## Sheets that contain zirconium and their band gap and mean nearest-neighbour distance

Below are 11 sheets that contain zirconium. For each, the band gap and mean nearest-neighbour distance are given. The values come from r2SCAN calculations in VASP 6.6.1.

\begin{tabular}{lrr}
\hline
crystal & band gap (eV) & mean nearest-neighbour distance (Å) \\
\hline
ZrHfSn2Te8 & 0.00 & 2.901 \\
ZrSnTe3S & 0.00 & 2.727 \\
Zr4Te3SeS4 & 0.00 & 2.661 \\
ZrHf2SnTe3Se4S & 0.00 & 2.682 \\
Zr3Te2Se3S & 0.32 & 2.696 \\
ZrHf3Se8 & 0.95 & 2.671 \\
Zr2HfTiS8 & 1.14 & 2.492 \\
ZrPt3SeS7 & 1.23 & 2.410 \\
ZrHfS6 & 1.48 & 2.329 \\
ZrHfPtS6 & 1.69 & 2.455 \\
ZrTiP2Cl2 & 1.93 & 2.488 \\
\hline
\end{tabular}

The mean nearest-neighbour distance is largest for ZrHfSn2Te8, 2.901 Å, and smallest for ZrHfS6, 2.329 Å. The band gap and the mean nearest-neighbour distance tend to move in opposite directions. A larger band gap usually comes with a smaller mean nearest-neighbour distance. An exception: Zr3Te2Se3S has a larger band gap than Zr4Te3SeS4 (0.32 eV against 0.00 eV). Its mean nearest-neighbour distance is larger all the same (2.696 Å against 2.661 Å).